Minimum direct gaps in crystals that contain titanium

For 16 crystals that contain titanium, minimum direct gaps were calculated with r2SCAN, using VASP. The table gives the results. Before these calculations, all structures had been relaxed with PBEsol. Mean atomic mass is a property of the formula, not a result of these runs.

| crystal | minimum direct gap (eV) | mean atomic mass (u) |
|---|---|---|
| TiSiC2 (R3m) | 1.661 | 25 |
| TiO2 (P3_121) | 3.953 | 27 |
| Ti3GeO8 (R3m) | 3.966 | 29 |
| Li2TiWO6 (P4/m) | 2.231 | 34 |
| ZrTiGe2O6 (Pmm2) | 2.418 | 38 |
| ZrHfTi2O8 (Amm2) | 2.819 | 41 |
| CdTiO3 (Pnma) | 2.630 | 42 |
| CdTiO3 (cubic perovskite) | 1.303 | 42 |
| BaSrZrTiO6 (Pmmm) | 2.875 | 46 |
| LaTiNO2 (Pmma) | 1.081 | 47 |
| BaTiO3 (Amm2) | 2.901 | 47 |
| ZrTiSnPbO6 (Pmm2) | 2.569 | 56 |
| Hf4TiO10 (C2/m) | 2.320 | 61 |
| ZrTiPb2O6 (R3m) | 3.133 | 65 |
| Ti2SnPb3O9 (Cmmm) | 2.768 | 65 |
| TiZnI6 (R-3) | 0.733 | 109 |

No clear link between minimum direct gap and mean atomic mass appears here. Ti3GeO8 has the largest minimum direct gap in the table, 3.966 eV. TiZnI6 has the smallest, 0.733 eV.